# Table of calculated surface energy, work function and density of states near the Fermi level: films that contain tin

For 13 films that contain tin, the surface energy, work function and density of states near the Fermi level were calculated with PBEsol, using Quantum ESPRESSO. The results are given in the table below.

| crystal | crystal structure | film | surface energy (J/m²) | work function (eV) | DOS within 0.2 eV of the Fermi level (states/eV per atom) |
|---|---|---|---|---|---|
| Mo3Sn(0001) | P6_3/mmc | 4.7 Å | 1.703 | 4.769 | 0.8 |
| WSnO4(100) | Cmmm | 6.8 Å | 1.000 | 5.149 | 0.2 |
| CoAg2Sn2(11-20) | P-6m2 | 4.4 Å | 1.009 | 4.403 | 0.9 |
| Ag3Sn(100) | Pmmn | 11.9 Å | 0.775 | 4.535 | 0.3 |
| Ti3Sn(0001) | P6_3/mmc | 7.0 Å | 1.835 | 4.304 | 2.0 |
| Ni3Sn2Sb2(001) | C2/m | 10.2 Å | 0.863 | 4.463 | 0.5 |
| CoAg2Sn(110) | F-43m | 6.7 Å | 0.991 | 4.578 | 1.0 |
| SnC(001) | Pnnm | 5.3 Å | 0.834 | 4.436 | 0.5 |
| NiCu2Sn(010) | P2_1/m | 4.3 Å | 1.224 | 4.631 | 0.6 |
| CuSn(10-10) | NiAs type | 7.1 Å | 0.992 | 4.239 | 0.5 |
| Sc3Sn(111) | Cu3Au type | 5.1 Å | 1.199 | 3.731 | 1.6 |
| CuSn4(110) | Ccce | 8.3 Å | 0.534 | 4.113 | 0.4 |
| CuAgSn(100) | I4/mmm | 4.1 Å | 0.924 | 4.332 | 0.5 |

- At the upper end of the surface energy values is Ti3Sn(0001), with 1.835 J/m². At the lower end is CuSn4(110), with 0.534 J/m².
- In most cases, a higher surface energy goes together with a higher density of states near the Fermi level.
- One exception: WSnO4(100) has a higher surface energy than SnC(001) (1.000 J/m² against 0.834 J/m²), while the density of states near the Fermi level of WSnO4(100) is lower (0.2 states/eV per atom against 0.5 states/eV per atom).
- Two crystals with nearly equal surface energy are WSnO4(100) (1.000 J/m²) and CoAg2Sn(110) (0.991 J/m²). Their density of states near the Fermi level still differs clearly: 0.2 states/eV per atom for WSnO4(100), 1.0 states/eV per atom for CoAg2Sn(110).